Collected here are the density of states near the Fermi level and defect formation energy of 15 point defects in crystals that contain silicon, as obtained from PBEsol calculations in GPAW.

| crystal | crystal structure | defect | DOS within 0.4 eV of the Fermi level (states/eV per atom) | defect formation energy (eV) |
|---|---|---|---|---|
| Ti2SiGe | Pmmm | Ge-on-Si antisite, cell of 32 atoms | 0.629 | 0.082 |
| Si4SnC | Imm2 | Sn vacancy, cell of 29 atoms | 0.219 | 0.383 |
| WMoSi2Ge2 | C2/m | W-on-Mo antisite, cell of 36 atoms | 0.186 | 0.540 |
| HfSi2 | Cmcm | H interstitial, cell of 31 atoms | 0.283 | 0.973 |
| SiGe5Sn2 | R3m | Si vacancy, cell of 31 atoms | 0.200 | 1.294 |
| W5Si6Ge4 | Cm | Ge vacancy (site 1 of 4), cell of 29 atoms | 0.321 | 1.635 |
| Si3Ge2C | Imm2 | C interstitial, cell of 31 atoms | 0.131 | 1.753 |
| Si5Ge2C | Pmm2 | Si vacancy (site 2 of 3), cell of 31 atoms | 0.111 | 1.811 |
| TiCoNiSi6 | P3m1 | Si vacancy (next to 1 Co, 3 Ni and 6 Si), cell of 35 atoms | 0.367 | 2.050 |
| ZrCuSi2 | P4/nmm | Zr interstitial, cell of 33 atoms | 0.282 | 2.189 |
| Si4Ge3C | P-43m | C-on-Si antisite, cell of 64 atoms | 0.131 | 2.349 |
| Co3NiSi8 | Cmmm | Co vacancy (site 2 of 2), cell of 23 atoms | 0.263 | 2.758 |
| HfTi3Si4 | Pm | Si vacancy (site 4 of 4), cell of 31 atoms | 0.516 | 2.941 |
| CoSi2 | fluorite | Si interstitial, cell of 25 atoms | 0.213 | 3.043 |
| WSiGe | I4mm | B interstitial, cell of 28 atoms | 0.232 | 3.383 |

The density of states near the Fermi level spans from 0.111 states/eV per atom for the Si vacancy in Si5Ge2C up to 0.629 states/eV per atom for the Ge-on-Si antisite in Ti2SiGe. Comparing density of states near the Fermi level with defect formation energy across the table reveals no clear pattern.

Here the defects carry no charge, and their energies are taken with the pure elements as the source and sink of atoms.